Here we give the band gaps of 8 crystals that contain lead. The values come from rSCAN calculations in VASP 6.6.1. The crystal structures were relaxed beforehand with PBE. Unlike the other columns, the mean atomic mass follows directly from the formula. These calculations do not show whether all of these crystals can be made. Some of them exist only on paper.

| crystal | structure | mean atomic mass (u) | band gap (eV) |
|---|---|---|---|
| SrZr2PbO6 | Pmm2 | 57 | 3.7 |
| ZnPb2S3 | P-3m1 | 96 | 0.3 |
| Ni3SnPbS2 | R-3m | 81 | 0.0 |
| HfSi2PbO8 | I-4m2 | 47 | 1.4 |
| PbBi3 | Cm | 209 | 0.0 |
| PbS | rock salt | 120 | 0.8 |
| Sn2PbTe2Se | P3m1 | 130 | 0.4 |
| SrSn2PbO6 | Pmm2 | 63 | 1.4 |

- As a rule, the mean atomic mass is lower where the band gap is larger. The rule does not always hold.
- Among the departures from this tendency is Sn2PbTe2Se. Its band gap of 0.4 eV exceeds the 0.0 eV of Ni3SnPbS2, whereas its mean atomic mass (130 u) is higher than the 81 u found for Ni3SnPbS2.
- Group the crystals that contain oxygen. There are 3 of them, with a mean band gap of 2.2 eV. The others average 0.3 eV.